**Outward shift of the neighbours and defect formation energy in point defects in crystals that contain molybdenum**

Using UPET and the PET-MAD-S 1.6 method, we computed the outward shift of the neighbours and defect formation energy for 8 point defects in crystals that contain molybdenum, and the table gathers them in one place.

\begin{tabular}{lrrrr}
\hline
crystal & crystal structure & defect & mean outward shift of neighbours (Å) & defect formation energy (eV) \\
\hline
MoN & P6\_3/mmc & Mo vacancy (site 2 of 2), −1\% biaxial strain in the (0001) plane, cell of 31 atoms & 0.02 & -0.15 \\
NbW2Mo & C2/m & Nb-on-Mo antisite, cell of 32 atoms & 0.02 & -0.04 \\
WMo3N4 & P-6m2 & N vacancy (next to 3 Mo and 3 W), cell of 31 atoms & 0.00 & 1.59 \\
Ru6WMo & Amm2 & Ru vacancy (site 1 of 4), −4.5\% biaxial strain in the (11-20) plane, cell of 31 atoms & -0.03 & 1.97 \\
HfMoN2 & P-6m2 & Hf vacancy, cell of 31 atoms & -0.11 & 2.22 \\
MoS3 & Imma & Mo-on-S antisite (2-fold site), cell of 32 atoms & -0.05 & 2.43 \\
Ta2Mo2CN3 & P3m1 & N vacancy (site 2 of 3), cell of 31 atoms & -0.05 & 2.53 \\
WMoSi4 & P2 & Mo vacancy (site 1 of 3), cell of 35 atoms & -0.05 & 2.76 \\
\hline
\end{tabular}

Crystals with a larger outward shift of the neighbours tend to have a lower defect formation energy. One exception is the N vacancy in Ta2Mo2CN3. Its outward shift of the neighbours of −0.05 Å is larger than the −0.11 Å of the Hf vacancy in HfMoN2, but its defect formation energy, at 2.53 eV, is higher than that of the Hf vacancy in HfMoN2, at 2.22 eV.